Using VASP 6.6.1 with PBE, we calculated the distance to the site's neighbours and change in volume per atom of 16 point defects in crystals that contain gallium, and the results are collected in the table.

\begin{tabular}{lrrrr}
\hline
crystal & crystal structure & defect & mean distance to neighbours (Å) & change in volume (\%) \\
\hline
GaIn2As3 & P3m1 & 16.7\% Te & 2.95 & 6.9 \\
GaAgSe2 & I-42d & 25\% Pb & 2.83 & 6.0 \\
Ga2O3 & C2/m & 25\% Ge & 1.92 & 4.2 \\
AlGaO3 & Cm & 25\% Ge & 1.92 & 3.5 \\
AlGa3O6 & R3 & 16.7\% N & 2.06 & 2.3 \\
AlGaSbP & P3m1 & Pb-doped, cell of 36 atoms & 2.82 & 2.3 \\
Al3Ga3As5P & P3m1 & 6.67\% Sn & 2.62 & 1.5 \\
GaInO3 & R32 & Zr-doped, cell of 40 atoms & 2.14 & 1.2 \\
GaInAsP & Pmm2 & 12.5\% Sn & 2.62 & 1.1 \\
GaInN2 & R3m & 6.25\% O & 2.12 & 1.0 \\
GaAs & zinc blende & S-doped, cell of 32 atoms & 2.51 & 0.6 \\
Ga4SbAs3 & R3m & 6.25\% Si & 2.47 & 0.4 \\
Ga4As3P & P3m1 & Al-doped, cell of 32 atoms & 2.45 & 0.0 \\
AlGaPN & Pm & 16.7\% C & 2.02 & -0.2 \\
AlGaInP3 & P3m1 & Ge-doped, cell of 24 atoms & 2.41 & -1.2 \\
Rb2KGaF6 & Fm-3m & Na-doped, cell of 40 atoms & 2.46 & -3.0 \\
\hline
\end{tabular}

Crystals that contain oxygen, 4 in all, reach a mean distance to the site's neighbours of 2.01 Å. The remaining ones come to 2.52 Å. Comparing change in volume per atom with distance to the site's neighbours across the entries reveals no clear pattern.